We look at 7 crystals of space group Pbam. The table gives their density and volume per atom. The values were calculated in MACE 0.3.16 with MACE-MPA-0. The mean atomic mass needs no calculation of the crystal. The formula is enough.

```
crystal,density (g/cm³),mean atomic mass (u),volume per atom (Å³)
Sc2Pt3Si2,10.7,104.47,16.25
Ga2Rh5As,10.6,91.11,14.32
Ti3Rh5,9.3,82.27,14.62
Cd2SnO4,7.3,58.22,13.20
Sr2PbO4,6.6,63.78,16.12
Ca2Mn2O5,4.1,30.00,12.21
Mg2SiO4,3.7,20.10,9.07
```

The volume per atom ranges from 9.07 Å³ for Mg2SiO4 to 16.25 Å³ for Sc2Pt3Si2. There is a trend. A higher mean atomic mass tends to go with a larger volume per atom. The trend has exceptions. One is Ga2Rh5As. Its mean atomic mass is 91.11 u, above the 63.78 u of Sr2PbO4. But its volume per atom, 14.32 Å³, is smaller than the 16.12 Å³ of Sr2PbO4. 4 crystals in the table contain oxygen. Their mean volume per atom is 12.65 Å³. The other crystals have a mean volume per atom of 15.06 Å³.